### Lattice parameter a and density of crystals of the Cu3Au type

Below are lattice parameter a and density for 13 crystals of the Cu3Au type. The values come from PBE calculations run in VASP 6.6.1. Unlike the other columns, the mean atomic mass needs no calculation. The formula fixes it.

```
crystal   a (Å)  mean atomic mass (u)  density (g/cm³)
AlH3     2.8785                  7.50              2.1
Li3V     4.0949                 17.94              1.7
CaO3     3.5984                 22.02              3.1
Si3C     3.6760                 24.07              3.2
Ca3H     5.1477                 30.31              1.5
Mg3Mn    4.1439                 31.96              3.0
Ti3Al    4.0508                 42.65              4.3
RbP3     4.3670                 44.60              3.6
Al3Os    3.8694                 67.79              7.8
TiRh3    3.8466                 89.15             10.4
TlRu3    3.9882                126.90             13.3
ZnW3     3.9642                154.22             16.4
ZnOs3    3.8629                159.02             18.3
```

5.1477 Å for Ca3H is the largest lattice parameter a listed. The smallest is 2.8785 Å, for AlH3. In this table, density and lattice parameter a show no clear relation. Of the crystals listed, 3 contain aluminium. For them the lattice parameter a averages 3.5996 Å. The remaining crystals average 4.0690 Å.